Calculations with PET-MAD-S 1.6 in UPET 0.3.1 were carried out for 9 crystals that contain beryllium, and the resulting elastic constant C12 and density are collected in the table. The mean atomic mass in the table is not a result of the calculations but follows directly from the formula.

```
crystal            C12 (GPa)  density (g/cm³)  mean atomic mass (u)
MgZn2BeTe4 (P3m1)       30.9             4.95                 84.31
MgBeSe2 (P6_3mc)        33.0             3.68                 47.81
BeGeAs2 (R3m)           37.0             4.81                 57.87
BeHgSn2As4 (I-4)        45.6             6.15                 93.34
MgZn2BeS4 (R3m)         49.3             3.19                 36.54
BeAg2SnS4 (I-4)         54.2             4.61                 58.96
BeCd3SeS3 (P3m1)        54.3             4.64                 65.17
BeS (zinc blende)       65.0             2.36                 20.54
BeAu (P2_13)           115.2            13.18                102.99
```

No consistent tendency linking density to elastic constant C12 can be made out from these data. Of all entries, BeAu has the highest elastic constant C12, at 115.2 GPa, while MgZn2BeTe4 has the lowest elastic constant C12, at 30.9 GPa.